## Calculated gap between filled and empty levels and maximum atomic spin moment of point defects in crystals that contain oxygen

We calculate the gap between filled and empty levels and maximum atomic spin moment of 10 point defects in crystals that contain oxygen with HSE06 in the unnamed plane-wave code, and the table below gives the results. A relaxation with PBEsol provides the crystal structures for these calculations.

```
crystal    crystal structure                                                                     defect  gap between filled and empty levels (eV)  max. spin moment of an atom (μB)
ZnO                 wurtzite                                                  N-doped, cell of 36 atoms                                      0.00                               0.4
HfTiO4                  P2_1                                                                     25% Nb                                      0.69                               0.6
AlInCu2O4               C2/m  H interstitial, −0.5% biaxial strain in the (001) plane, cell of 33 atoms                                      1.43                               0.2
ScGaIn2O6                 R3                                                 Cd-doped, cell of 40 atoms                                      0.00                               0.1
MgCoGeO4                Imma                                        Mg-on-Co antisite, cell of 28 atoms                                      3.31                               2.5
AgMo2BiO8                I-4                                                 Pb-doped, cell of 48 atoms                                      0.00                               0.1
HfTi3O8                   Cm                                                  N-doped, cell of 36 atoms                                      2.12                               0.6
Gd2O3                   Ia-3                                                  Y-doped, cell of 40 atoms                                      5.09                               6.9
LiAlO2              P4_12_12                                                 Co-doped, cell of 32 atoms                                      3.60                               2.9
BaTi2PbO6               I4mm                                                  N-doped, cell of 40 atoms                                      1.77                               0.6
```

In most cases, a larger maximum atomic spin moment goes with a larger gap between filled and empty levels. N-doped ZnO and the H interstitial in AlInCu2O4 go against this tendency: N-doped ZnO has the larger maximum atomic spin moment (0.4 μB against 0.2 μB), yet its gap between filled and empty levels is smaller, 0.00 eV against 1.43 eV.